## Calculated band gap and median optical transition energy for crystals that contain magnesium

The table lists band gap and median optical transition energy for 9 crystals that contain magnesium, calculated with PBEsol in GPAW.

```
crystal             band gap (eV)  median optical transition energy (eV)
CaMg2PN (P4/mmm)              0.3                                    3.3
MgSn2SeS2 (I4/mmm)            0.3                                    2.2
MgPbP2 (I-42d)                0.4                                    2.7
Mg2ZnAs2 (P3m1)               0.5                                    3.3
MgPb2SeS2 (I4/mmm)            0.9                                    3.2
Mg5HgSe2S4 (P3m1)             1.3                                    5.9
Mg2InAgS4 (I-42m)             1.6                                    5.9
Mg3ZnSe4 (P-43m)              2.1                                    5.7
MgSe (zinc blende)            2.5                                    5.9
```

The median optical transition energy and the band gap tend to increase together across the table. Counterexample: Mg5HgSe2S4, median optical transition energy 5.9 eV, band gap 1.3 eV, against Mg3ZnSe4, median optical transition energy 5.7 eV, band gap 2.1 eV. The median optical transition energy is higher for Mg5HgSe2S4, the band gap smaller. PBEsol usually gives band gaps that are smaller than measured. Calculations of this kind do not show whether all of these crystals can be made. Some of them exist only on paper.